Crystals of three elements: formation energy, Debye temperature and density

Calculated formation energy, Debye temperature and density of 15 crystals of three elements are given below. Method: SevenNet-0+D3(BJ). Program: SevenNet 0.13.0.

<table>
<tr><th>crystal</th><th>structure</th><th>formation energy (eV/atom)</th><th>elastic Debye temperature (K)</th><th>density (g/cm³)</th></tr>
<tr><td>HfCdO3</td><td>R3c</td><td>−2.62</td><td>402.1</td><td>8.746</td></tr>
<tr><td>TaCuO3</td><td>R-3c</td><td>−2.03</td><td>394.9</td><td>8.724</td></tr>
<tr><td>Bi3AsO7</td><td>P-1</td><td>−1.36</td><td>294.6</td><td>8.693</td></tr>
<tr><td>Cd2HgF6</td><td>C2/c</td><td>−1.92</td><td>200.3</td><td>7.202</td></tr>
<tr><td>GaInO3</td><td>R-3</td><td>−1.79</td><td>455.1</td><td>6.779</td></tr>
<tr><td>AlIn3O6</td><td>R3</td><td>−1.99</td><td>464.6</td><td>6.586</td></tr>
<tr><td>Sb4Te5Se</td><td>Cm</td><td>−0.17</td><td>146.7</td><td>6.549</td></tr>
<tr><td>SiSn3O8</td><td>P2</td><td>−1.96</td><td>548.2</td><td>6.450</td></tr>
<tr><td>AlInO3</td><td>R3</td><td>−2.31</td><td>540.5</td><td>5.937</td></tr>
<tr><td>In6BSb7</td><td>R3</td><td>0.08</td><td>139.8</td><td>5.802</td></tr>
<tr><td>Zn6Te5Se</td><td>C2</td><td>−0.44</td><td>176.7</td><td>5.636</td></tr>
<tr><td>YNbO4</td><td>P2/c</td><td>−3.17</td><td>475.9</td><td>5.483</td></tr>
<tr><td>CuInS2</td><td>Ama2</td><td>−0.52</td><td>219.0</td><td>4.841</td></tr>
<tr><td>BaSrF4</td><td>Imma</td><td>−3.95</td><td>295.9</td><td>4.503</td></tr>
<tr><td>GaCuS2</td><td>Ama2</td><td>−0.61</td><td>285.9</td><td>4.445</td></tr>
</table>

Debye temperature and formation energy tend to move in opposite directions: where Debye temperature is higher, formation energy is mostly lower. Against the tendency: Debye temperature 548.2 K for SiSn3O8 and 295.9 K for BaSrF4, formation energy −1.96 eV/atom and −3.95 eV/atom. The formation energy of SiSn3O8 is thus higher despite its higher Debye temperature.